Films that contain bismuth: mean nearest-neighbour distance and electron affinity

Calculations with PBEsol in VASP gave the mean nearest-neighbour distance and electron affinity listed here. The table holds 8 films that contain bismuth.

| crystal | crystal structure | film | mean nearest-neighbour distance (Å) | electron affinity (eV) |
|---|---|---|---|---|
| TiCoBi(110) | half-Heusler | 4.2 Å | 2.2946 | 4.085 |
| CaMg2Bi2(0001) | P-3m1 | 22.8 Å | 2.9584 | 3.170 |
| Na3BiO4(010) | P2/c | 13.4 Å | 2.1889 | 3.714 |
| BiVO4(001) | I4_1/a | 8.7 Å | 1.8273 | 5.246 |
| SrHfBiSb(11-20) | R3m | 8.5 Å | 2.9265 | 3.703 |
| AlGaInBiSb4(100) | I-4 | 6.4 Å | 2.7034 | 4.151 |
| TlBiTeSe(11-20) | R3m | 8.7 Å | 2.8603 | 3.770 |
| Bi2Se2O(100) | P4/nmm | 6.1 Å | 2.5625 | 4.755 |

As a rule, a larger mean nearest-neighbour distance comes with a smaller electron affinity. The rule is not strict. AlGaInBiSb4(100) and Na3BiO4(010) are one exception. The mean nearest-neighbour distance of AlGaInBiSb4(100) is larger (2.7034 Å against 2.1889 Å). But its electron affinity is larger (4.151 eV against 3.714 eV). BiVO4(001) has the largest electron affinity, at 5.246 eV. CaMg2Bi2(0001) has the smallest, at 3.170 eV. The mean electron affinity is 4.572 eV for the 3 crystals that contain oxygen, and 3.776 eV for the others.